For this exercise we computed the effective hole mass, band gap and volume per atom of 10 crystals that contain selenium with PBEsol, using Quantum ESPRESSO 7.5, and collected the results in the following table.

| crystal | hole mass (mₑ) | band gap (eV) | volume per atom (Å³) |
|---|---|---|---|
| Mn2SeSO8 (Amm2) | 1.146 | 0.62 | 12.5 |
| LiAlSe2 (R3m) | 0.629 | 0.75 | 22.7 |
| MgZn4Se5 (R3m) | 0.262 | 1.33 | 23.0 |
| LiGaSe2 (I-42d) | 0.428 | 2.11 | 23.0 |
| CaSe (CsCl type) | 0.287 | 0.61 | 23.2 |
| ZnCdSeS (Pmm2) | 0.233 | 0.89 | 23.4 |
| Be2Cd2TeSe3 (P3m1) | 0.306 | 1.09 | 23.7 |
| TiSeS (I2_12_12_1) | 0.776 | 0.97 | 25.6 |
| Zn5CdTe3Se3 (P31m) | 0.199 | 0.54 | 26.0 |
| Zn6Te5Se (Cm) | 0.187 | 1.05 | 27.0 |

Knowing the band gap of a crystal here tells you little about its volume per atom, since the two show no clear connection. As for the band gap, the two ends of the range are marked by LiGaSe2 with 2.11 eV and by Zn5CdTe3Se3 with 0.54 eV.